**Electronic permittivity, effective hole mass and effective electron mass computed for crystals that contain germanium**

For 6 crystals that contain germanium, the electronic permittivity, effective hole mass and effective electron mass were calculated with r2SCAN in the unnamed code and collected in the table below. The crystal structures had been relaxed beforehand with PBEsol. The mean atomic mass was not a calculated result. It followed directly from the chemical formula.

<table>
<tr><th>crystal</th><th>structure</th><th>electronic relative permittivity</th><th>hole mass (mₑ)</th><th>mean atomic mass (u)</th><th>electron mass (mₑ)</th></tr>
<tr><td>ZrSi3Ge2N8</td><td>Pm</td><td>4.84</td><td>1.394</td><td>31</td><td>0.6</td></tr>
<tr><td>MgGeN2</td><td>R-3m</td><td>5.78</td><td>0.683</td><td>31</td><td>0.4</td></tr>
<tr><td>SiGe4SnN8</td><td>R3m</td><td>6.27</td><td>0.735</td><td>39</td><td>0.4</td></tr>
<tr><td>Li2CdGeS4</td><td>Pmn2_1</td><td>4.59</td><td>0.839</td><td>41</td><td>0.3</td></tr>
<tr><td>Li4Cd2GeSnS8</td><td>Pm</td><td>4.62</td><td>0.816</td><td>44</td><td>0.3</td></tr>
<tr><td>Cs2GePbCl6</td><td>Fm-3m</td><td>4.49</td><td>0.138</td><td>76</td><td>0.2</td></tr>
</table>

The table showed a tendency for crystals of larger effective electron mass to have a lower mean atomic mass. The 3 crystals that contain nitrogen had a mean effective electron mass of 0.5 mₑ, the others a mean of 0.3 mₑ.